Band gaps for a set of crystals of space group P-4m2

The table lists the band gaps of 12 crystals of space group P-4m2, calculated with RPBE in Elk. The structures used in these calculations had previously been relaxed with PBE. Mean atomic masses were computed from the formula of each crystal and are not results of the calculations.

| crystal | band gap (eV) | mean atomic mass (u) |
|---|---|---|
| AlGa2InSb4 | 0.00 | 96.0 |
| GaInAs2 | 0.00 | 83.6 |
| YGaN2 | 0.48 | 46.7 |
| KNa3Se2 | 2.20 | 44.3 |
| ZrHfSe4 | 0.38 | 97.6 |
| Hg2SeS | 0.00 | 128.1 |
| AlGaBi2 | 0.00 | 128.7 |
| ScGaN2 | 1.89 | 35.7 |
| GaAlN2 | 2.70 | 31.2 |
| Al2AsP | 1.35 | 40.0 |
| K3NaSe2 | 2.20 | 49.7 |
| Zn2SeS | 1.65 | 60.4 |

A larger band gap is mostly accompanied by a lower mean atomic mass in this table. K3NaSe2 and Al2AsP do not follow this trend. K3NaSe2 has the larger band gap (2.20 eV against 1.35 eV), but its mean atomic mass is higher (49.7 u against 40.0 u).

Band gaps from RPBE are commonly lower than experimental values.